We calculate the maximum gap near the Fermi level and distance to the site's neighbours of 16 point defects in crystals that contain aluminium with PBE, using VASP, and collect the values in the table below.

```
crystal	crystal structure	defect	max. gap near the Fermi level (eV)	mean distance to neighbours (Å)
BaTiAl2O6	R-3	Ge-doped, cell of 40 atoms	3.0	1.954
AlGaIn2O6	R3	Ge-doped, cell of 40 atoms	1.7	1.978
Al2O3	R-3	N-doped, cell of 40 atoms	3.9	1.986
YAl3N4	P3m1	C-doped, cell of 32 atoms	1.5	2.005
ScAl2InO6	R3	Mo-doped, cell of 40 atoms	2.6	2.128
Al2SiO5	P-1	Sn-doped, cell of 32 atoms	3.2	2.189
AlAgS2	I-42d	Ga-doped, cell of 32 atoms	1.7	2.311
Al3SbAs2	P3m1	3.7% Be	0.7	2.351
Sc3AlN4	I4/mmm	S-doped, cell of 32 atoms	0.5	2.415
Al3Ga3AsP5	Pmm2	S-doped, cell of 24 atoms	1.1	2.467
AlGa3In2P6	Cm	25% Cd	0.8	2.533
InAlN2	P3m1	Se-doped, cell of 36 atoms	0.4	2.582
GaAlAs2	R3m	Se-doped, cell of 28 atoms	0.6	2.589
AlAs	wurtzite	Sn-doped, cell of 36 atoms	1.1	2.630
AlCuTe2	I-42d	Zn-doped, cell of 32 atoms	1.0	2.667
AlInS3	R-3	25% Cd	1.3	2.721
```

The maximum gap near the Fermi level ranges from 0.4 eV for Se-doped InAlN2 to 3.9 eV for N-doped Al2O3. On the whole, the distance to the site's neighbours falls as the maximum gap near the Fermi level rises, with some exceptions. An exception is AlInS3 with 25% Cd: its maximum gap near the Fermi level of 1.3 eV is larger than that of S-doped Sc3AlN4 (0.5 eV), while its distance to the site's neighbours of 2.721 Å is larger than that of S-doped Sc3AlN4 (2.415 Å). The mean maximum gap near the Fermi level is 2.9 eV among the 5 crystals that contain oxygen and 1.0 eV among the others.